Computed electronic permittivity and longitudinal speed of sound of crystals with the zinc-blende structure

The table lists electronic permittivity and longitudinal speed of sound for 6 crystals with the zinc-blende structure, all calculated with r2SCAN in the unnamed code.

```json
[
  {"crystal": "AgBr", "electronic relative permittivity": 4.0, "longitudinal speed of sound (km/s)": 2.626},
  {"crystal": "ZnTe", "electronic relative permittivity": 7.8, "longitudinal speed of sound (km/s)": 3.856},
  {"crystal": "AlAs", "electronic relative permittivity": 8.2, "longitudinal speed of sound (km/s)": 6.061},
  {"crystal": "AlP", "electronic relative permittivity": 7.3, "longitudinal speed of sound (km/s)": 8.249},
  {"crystal": "GeC", "electronic relative permittivity": 7.5, "longitudinal speed of sound (km/s)": 8.292},
  {"crystal": "AlN", "electronic relative permittivity": 4.3, "longitudinal speed of sound (km/s)": 10.885}
]
```

Sorting by longitudinal speed of sound gave no clear order in electronic permittivity. The 3 crystals that contain aluminium had a mean longitudinal speed of sound of 8.398 km/s, the others one of 4.925 km/s.